For 6 crystals that contain nickel, the table reports elastic constant C13, elastic constant C12 and elastic constant C33 as obtained from calculations with LDA. These calculations were carried out in the unnamed code.

| crystal | C13 (GPa) | C12 (GPa) | C33 (GPa) |
|---|---|---|---|
| Mn2FeNi (P4/mmm) | 229.8 | 259.3 | 508 |
| Mn4Co3Ni (P4/mmm) | 174.3 | 184.6 | 309 |
| NiCu2Hg (P4/mmm) | 147.0 | 160.9 | 230 |
| CaHfNi2C2 (P-4m2) | 60.5 | 78.7 | 214 |
| CaCoNiSi2 (I-4m2) | 99.8 | 65.4 | 201 |
| LiNiCu2 (P4/mmm) | 134.4 | 106.3 | 169 |

Crystals with a higher elastic constant C12 tend to have a higher elastic constant C33. One exception concerns LiNiCu2 and CaHfNi2C2. Of the two, LiNiCu2 has the higher elastic constant C12, at 106.3 GPa compared with 78.7 GPa. Its elastic constant C33 of 169 GPa is nevertheless lower than the 214 GPa found for CaHfNi2C2. The elastic constant C33 ranges from 169 GPa for LiNiCu2 to 508 GPa for Mn2FeNi.